**Isotopically pure lattice thermal conductivity at 300 K and maximum zone-centre phonon frequency without LO shift of crystals of three elements**

The table lists the isotopically pure lattice thermal conductivity at 300 K and maximum zone-centre phonon frequency without LO shift of 10 crystals of three elements, calculated with PBEsol in the unnamed code.

| crystal | structure | lattice thermal conductivity at 300 K, single isotopes (W/(m K)) | max. phonon at Γ, no LO shift (cm⁻¹) |
|---|---|---|---|
| BaMoO4 | I4_1/a | 2 | 892.44 |
| CuInS2 | P3m1 | 7 | 328.70 |
| Cu2GeSe3 | Imm2 | 7 | 263.41 |
| Cd3Te2S | P3m1 | 4 | 261.60 |
| In2SbAs | P3m1 | 9 | 202.52 |
| CuPS | Pnma | 11 | 470.95 |
| LuVO4 | I4_1/a | 6 | 827.43 |
| Si3SnO8 | C2/m | 19 | 869.18 |
| Cd5Te2Se3 | R3m | 4 | 190.03 |
| MgZn2Te3 | Cmc2_1 | 7 | 276.59 |

No clear trend links the isotopically pure lattice thermal conductivity at 300 K to the maximum zone-centre phonon frequency without LO shift across these crystals. For the 3 entries that contain oxygen, the mean maximum zone-centre phonon frequency without LO shift comes to 863.02 cm⁻¹. The other entries average 284.83 cm⁻¹.